## Calculated minimum direct gap, birefringence and refractive index for crystals of space group I4_1/amd that contain oxygen

What follows is a table of 16 crystals of space group I4_1/amd that contain oxygen. The minimum direct gap, birefringence and refractive index in it were calculated at the PBEsol level with VASP 6.6.1.

```
crystal,minimum direct gap (eV),"birefringence, extraordinary less ordinary index",long-wavelength refractive index
ScNO4,3.359,0.2952,2.1
HfSnO4,2.488,0.2434,2.2
ScSbO4,2.133,0.2393,2.2
YVO4,2.899,0.2099,2.1
ZrCO4,4.468,0.1610,2.1
VInO4,2.529,0.1435,2.2
ScPO4,4.952,0.1398,2.0
YAsO4,3.793,0.1367,1.9
LaPO4,5.032,0.1167,1.8
HfSiO4,5.694,0.0575,2.0
MgWO4,4.364,0.0334,1.9
LiAlO2,6.260,0.0114,1.8
LiGaO2,3.702,-0.0042,2.0
LiInO2,2.557,-0.0119,2.1
SrCu2O2,1.759,-0.0919,2.5
TiO2,2.405,-0.1127,2.6
```

There is a general tendency for the refractive index to be lower when the minimum direct gap is larger, but it is a tendency, not a strict rule. Compare ZrCO4 with LiGaO2. Although ZrCO4 has the larger minimum direct gap, 4.468 eV against 3.702 eV, its refractive index of 2.1 is higher than that of LiGaO2, 2.0. The series LiAlO2 6.260 eV, LiGaO2 3.702 eV, LiInO2 2.557 eV swaps a single element for the next one down its group, and the minimum direct gap decreases every time.